Computed elastic constant C33, longitudinal speed of sound and minimum optical phonon frequency of selected crystals that contain strontium

For 13 crystals that contain strontium, the table reports the elastic constant C33, longitudinal speed of sound and minimum optical phonon frequency, computed at the SevenNet-0 level in SevenNet.

```
crystal,structure,C33 (GPa),longitudinal speed of sound (km/s),min. optical phonon at Γ (cm⁻¹)
SrZrAl2O6,P4/mmm,332.7,8.109,-232.8
BaSrPb2O6,P4/mmm,213.7,4.553,-97.3
Sr2ScBiO6,P4/mmm,236.6,5.604,-89.0
Sr2ScTaO6,P4/mmm,269.0,6.550,-69.4
Sr3Hf2NbO9,P4/mmm,316.6,6.322,29.7
Sr2NbSnO6,P4/mmm,276.3,6.375,36.7
SrMnAgAs2,I-4m2,67.8,3.563,48.6
Sr2HfSnO6,P4/m,308.7,6.178,54.7
BaSrRu2O6,P4/mmm,199.6,5.621,61.4
Sr2TaFeO6,P4/mmm,218.8,6.318,66.7
Sr2ClF3,R3m,52.8,4.370,69.7
Sr2WTeO8,I-4,88.3,4.164,70.1
SrEuNF,R3m,97.1,4.088,84.3
```

The longitudinal speed of sound ranges from 3.563 km/s for SrMnAgAs2 to 8.109 km/s for SrZrAl2O6. Across the table, the longitudinal speed of sound mostly rises with the elastic constant C33, though not in every case. Sr3Hf2NbO9 and Sr2ScTaO6 run against the tendency: with an elastic constant C33 of 316.6 GPa against 269.0 GPa, Sr3Hf2NbO9 has the higher elastic constant C33, whereas its longitudinal speed of sound, 6.322 km/s against 6.550 km/s, is lower. For the 10 crystals that contain oxygen, the longitudinal speed of sound averages 5.979 km/s. The other crystals average 4.007 km/s.

The table reports imaginary phonon frequencies as negative values. A structure with one or more of these is not stable in the form listed.